**Calculated shear modulus and longitudinal speed of sound: crystals that contain bismuth**

Calculated shear modulus and longitudinal speed of sound of 10 crystals that contain bismuth are given below. Method: PET-OMat-S. Program: UPET.

```
crystal             shear modulus (GPa)  longitudinal speed of sound (km/s)
RuBiO3 (R3c)                      54.12                                4.74
NaFeBi2O6 (R3)                    46.20                                4.77
Y3ScPt4Bi4 (P-43m)                41.84                                3.70
InNi3Bi (P-6m2)                   37.29                                4.03
Bi3N5 (Imm2)                      27.37                                3.73
ThBi (CsCl type)                  21.55                                2.93
LaZnAuBi2 (P3m1)                  16.89                                2.68
NaBiPI (R3m)                      15.83                                3.06
Cs2NaBiF6 (Fm-3m)                 15.60                                3.20
KBi2 (cubic Laves)                11.82                                2.59
```

In most cases, the higher the shear modulus, the higher the longitudinal speed of sound. The tendency does not hold for ThBi and Cs2NaBiF6. Although the shear modulus of ThBi (21.55 GPa) is higher than that of Cs2NaBiF6 (15.60 GPa), its longitudinal speed of sound (2.93 km/s) is lower than that of Cs2NaBiF6 (3.20 km/s).